## Effective electron mass and band gap of crystals that contain silicon

The effective electron mass and band gap listed here for 9 crystals that contain silicon are calculated values. We obtained them with MVS in VASP. The structures used here are not relaxed with the same method. They were relaxed earlier with r2SCAN. Keep in mind that the mean atomic mass is fixed by the formula alone and is not a calculated result.

| crystal | structure | electron mass (mₑ) | mean atomic mass (u) | band gap (eV) |
|---|---|---|---|---|
| ZrSi3C4 | Amm2 | 0.423 | 27.94 | 1.2 |
| Si5SnN8 | Pm | 0.513 | 26.51 | 4.1 |
| SiSn5N8 | Pm | 0.211 | 52.41 | 1.5 |
| Si2GeSn3N8 | Cm | 0.293 | 42.64 | 2.0 |
| HfSi3C4 | Amm2 | 0.403 | 38.85 | 1.4 |
| SiSn2N4 | P2_1/m | 0.264 | 45.93 | 2.1 |
| Si3SnO8 | P-4m2 | 0.777 | 27.58 | 4.8 |
| NbRhSi | half-Heusler | 0.209 | 74.63 | 0.7 |
| SiSn3O8 | P-4m2 | 0.411 | 42.68 | 3.3 |

Of the crystals listed, Si3SnO8 has the largest effective electron mass (0.777 mₑ) and NbRhSi the smallest (0.209 mₑ). The mean atomic mass and the effective electron mass mostly move in opposite directions: a higher mean atomic mass usually comes with a smaller effective electron mass. Compare Si3SnO8 with Si5SnN8. Although Si3SnO8 has the higher mean atomic mass (27.58 u, against 26.51 u), its effective electron mass of 0.777 mₑ is larger than the 0.513 mₑ of Si5SnN8.